Here you will find calculated values of the change in volume per atom and substitution energy for 13 antimony-doped crystals. The calculations were done with PBEsol in GPAW.

| crystal | crystal structure | defect | change in volume (%) | substitution energy (eV) |
|---|---|---|---|---|
| RbLiS | P4/nmm | Sb-doped, cell of 24 atoms | 5.528 | 3.451 |
| Si3Ge2SnC2 | P3m1 | Sb-doped, cell of 32 atoms | 0.657 | 1.392 |
| ZrSiS | P4/nmm | Sb-doped, cell of 24 atoms | 2.356 | 1.384 |
| AlP | wurtzite | Sb-doped, cell of 36 atoms | 1.943 | 1.338 |
| Ge6SnC | P3m1 | Sb-doped, cell of 32 atoms | 0.480 | 0.960 |
| Si7Ge | P2_1/m | Sb-doped, cell of 32 atoms | 1.392 | 0.868 |
| Hf3Sn3N8 | R-3m | Sb-doped, cell of 28 atoms | 0.245 | 0.811 |
| SiGe3 | P6_3mc | Sb-doped, cell of 32 atoms | 2.144 | 0.678 |
| Si4Ge5Sn | R3m | Sb-doped, cell of 30 atoms | 2.062 | 0.668 |
| Ge4Sn | R3m | Sb-doped, cell of 30 atoms | 0.784 | 0.552 |
| ScAuSn | half-Heusler | Sb-doped, cell of 24 atoms | 0.235 | 0.423 |
| Se | C2 | Sb-doped, +2% biaxial strain in the (11-20) plane, cell of 24 atoms | 1.294 | -0.111 |
| Ca3VAs2C | P-6m2 | Sb-doped, cell of 28 atoms | 3.674 | -1.239 |

In this table, the substitution energy and the change in volume per atom show no clear relation to each other.